## Calculated change in volume per atom and distance to the site's neighbours for point defects in crystals that contain phosphorus

The table lists change in volume per atom and distance to the site's neighbours for 10 point defects in crystals that contain phosphorus, calculated with rSCAN in GPAW.

| crystal | crystal structure | defect | change in volume (%) | mean distance to neighbours (Å) |
|---|---|---|---|---|
| CoP3 | Im-3 | Ir-doped, cell of 32 atoms | 1.990 | 2.3197 |
| AlGa2AsP2 | P3m1 | In-doped, cell of 24 atoms | 1.882 | 2.5344 |
| AlGa5P2N4 | Cm | 25% C | 0.812 | 2.0381 |
| BaPd2P2 | P4/mmm | 25% La | -3.695 | 3.4315 |
| Mg3P2 | Pn-3m | 25% Se | 2.744 | 2.8114 |
| Al3AsP2 | P3m1 | Ge-doped, cell of 24 atoms | 0.158 | 2.4175 |
| Ga4SbAsP2 | P3m1 | 25% Hg | 4.597 | 2.5575 |
| GaP | I-4m2 | 25% Sn, +2.4% biaxial strain in the (001) plane | 4.974 | 2.6019 |
| GaInAsP | P3m1 | Se-doped, cell of 32 atoms | 0.920 | 2.6565 |
| Al2Ga4AsP5 | Cm | 25% Sn | 4.982 | 2.5780 |

Across these entries the change in volume per atom and the distance to the site's neighbours vary without a clear pattern between them. The 6 crystals that contain gallium have a mean change in volume per atom of 3.028 %. The others average 0.299 %. Of all entries, Al2Ga4AsP5 with 25% Sn has the largest change in volume per atom at 4.982 %, while BaPd2P2 with 25% La has the smallest at -3.695 %.